# Computed formation energy, density and mean nearest-neighbour distance across crystals that contain arsenic

For 16 crystals that contain arsenic, the formation energy, density and mean nearest-neighbour distance were calculated in GPAW at the PBE level and are listed below. Mean atomic mass in the table comes from the chemical formula, not from the calculations.

| crystal | formation energy (eV/atom) | mean atomic mass (u) | density (g/cm³) | mean nearest-neighbour distance (Å) |
|---|---|---|---|---|
| Li5As (R32) | -0.311 | 18.3 | 1.854 | 2.760 |
| K4AsI (I4/mmm) | -0.626 | 59.7 | 2.195 | 3.543 |
| Al3AsP2 (Pmn2_1) | -0.581 | 36.3 | 2.769 | 2.400 |
| Al5Sb2As2P (C2) | -0.368 | 55.9 | 3.663 | 2.485 |
| Cs6AsP (P-6m2) | -0.203 | 112.9 | 3.774 | 3.690 |
| Al2SbAs (Pca2_1) | -0.308 | 62.7 | 3.911 | 2.538 |
| AlInAsP (Pmn2_1) | -0.394 | 61.9 | 4.162 | 2.464 |
| B6As2PN3 (P31m) | 0.054 | 24.0 | 4.180 | 1.721 |
| AlGaIn4As2P4 (C222) | -0.313 | 69.1 | 4.521 | 2.513 |
| Cs2CuAsBr6 (Fm-3m) | -1.058 | 88.4 | 4.615 | 2.926 |
| AlIn2As3 (I-4m2) | -0.313 | 80.2 | 4.884 | 2.583 |
| Ga3InAs4 (P-43m) | -0.307 | 78.0 | 5.111 | 2.530 |
| Ga3Sb2As (P3m1) | -0.207 | 87.9 | 5.223 | 2.591 |
| Ga3InSb2As2 (Amm2) | -0.200 | 89.7 | 5.254 | 2.593 |
| InIrAs (half-Heusler) | -0.058 | 127.3 | 10.482 | 2.699 |
| Pt6SbAs (I4mm) | -0.112 | 170.9 | 16.908 | 2.718 |

Where density is higher, mean atomic mass is usually higher too. Against the tendency, Ga3InAs4 shows a higher density than Cs6AsP (5.111 g/cm³ vs. 3.774 g/cm³), while its mean atomic mass is lower (78.0 u vs. 112.9 u). The lower density of Cs6AsP despite its heavier atoms comes from the space they occupy, 49.681 Å³ per atom against 25.331 Å³ for Ga3InAs4. The highest density in the table belongs to Pt6SbAs (16.908 g/cm³), the lowest to Li5As (1.854 g/cm³).